### Table of elastic constant C44, Young's modulus, mean nearest-neighbour distance and elastic constant C13 for crystals that contain tellurium

Listed here are the elastic constant C44, Young's modulus, mean nearest-neighbour distance and elastic constant C13 of 11 crystals that contain tellurium. All values were obtained from r2SCAN calculations run in the unnamed code.

\begin{tabular}{lrrrrr}
\hline
crystal & structure & C44 (GPa) & Young's modulus (GPa) & mean nearest-neighbour distance (Å) & C13 (GPa) \\
\hline
Zn2TeSe & P-4m2 & 36.47 & 70 & 2.52 & 44.79 \\
Mg2Cd3Te5 & I-4m2 & 19.36 & 37 & 2.81 & 33.41 \\
Mg2Cd2TeSe3 & P3m1 & 13.05 & 41 & 2.63 & 32.77 \\
CdHg2Te2Se & P3m1 & 11.85 & 37 & 2.76 & 29.17 \\
MgHgTeSe & P3m1 & 11.87 & 39 & 2.69 & 27.43 \\
CdHg2Te3 & P3m1 & 11.56 & 36 & 2.84 & 26.82 \\
MgZnHgTe3 & P3m1 & 13.66 & 42 & 2.73 & 26.70 \\
ZnAl2Te4 & P-42m & 29.52 & 58 & 2.65 & 26.64 \\
Mg3Te2Se & P3m1 & 12.48 & 39 & 2.68 & 26.42 \\
LiBiTe2 & R-3m & 16.65 & 47 & 3.08 & 18.25 \\
Na2Te & P6\_3/mmc & 12.59 & 22 & 3.16 & 11.01 \\
\hline
\end{tabular}

The smallest mean nearest-neighbour distance is obtained for Zn2TeSe (2.52 Å) and the largest mean nearest-neighbour distance for Na2Te (3.16 Å). Young's modulus and mean nearest-neighbour distance run roughly against each other: the crystals with a higher Young's modulus mostly have a smaller mean nearest-neighbour distance. An exception is found for LiBiTe2 and MgHgTeSe: LiBiTe2 has the higher Young's modulus of the two (47 GPa against 39 GPa), yet its mean nearest-neighbour distance is larger (3.08 Å against 2.69 Å).